Calculations with PBE, run in VASP 6.6.1, supplied the minimum direct gap and volume per atom of the 12 crystals of space group P4mm collected in the table below.

```json
[
  {"crystal": "ZrPbS3", "minimum direct gap (eV)": 1.82, "volume per atom (Å³)": 27.174},
  {"crystal": "SrZr2PbO6", "minimum direct gap (eV)": 3.34, "volume per atom (Å³)": 14.819},
  {"crystal": "W3MoO12", "minimum direct gap (eV)": 0.19, "volume per atom (Å³)": 14.363},
  {"crystal": "BaCaSn2O6", "minimum direct gap (eV)": 0.96, "volume per atom (Å³)": 14.234},
  {"crystal": "BaTi2SnO6", "minimum direct gap (eV)": 2.03, "volume per atom (Å³)": 13.877},
  {"crystal": "KNbO3", "minimum direct gap (eV)": 2.46, "volume per atom (Å³)": 13.425},
  {"crystal": "K2TaNbO6", "minimum direct gap (eV)": 2.40, "volume per atom (Å³)": 13.226},
  {"crystal": "MgTiO3", "minimum direct gap (eV)": 3.17, "volume per atom (Å³)": 12.940},
  {"crystal": "Y2ScAlN4", "minimum direct gap (eV)": 0.27, "volume per atom (Å³)": 12.759},
  {"crystal": "CaTiO3", "minimum direct gap (eV)": 2.93, "volume per atom (Å³)": 12.751},
  {"crystal": "SrTiO3", "minimum direct gap (eV)": 2.38, "volume per atom (Å³)": 12.321},
  {"crystal": "KTaAl2O6", "minimum direct gap (eV)": 0.70, "volume per atom (Å³)": 11.788}
]
```

In this set of crystals, the minimum direct gap does not appear to depend in any clear way on the volume per atom. Going down the group for one element while the rest stays fixed pushes the minimum direct gap downwards without interruption: MgTiO3 3.17 eV, CaTiO3 2.93 eV, SrTiO3 2.38 eV.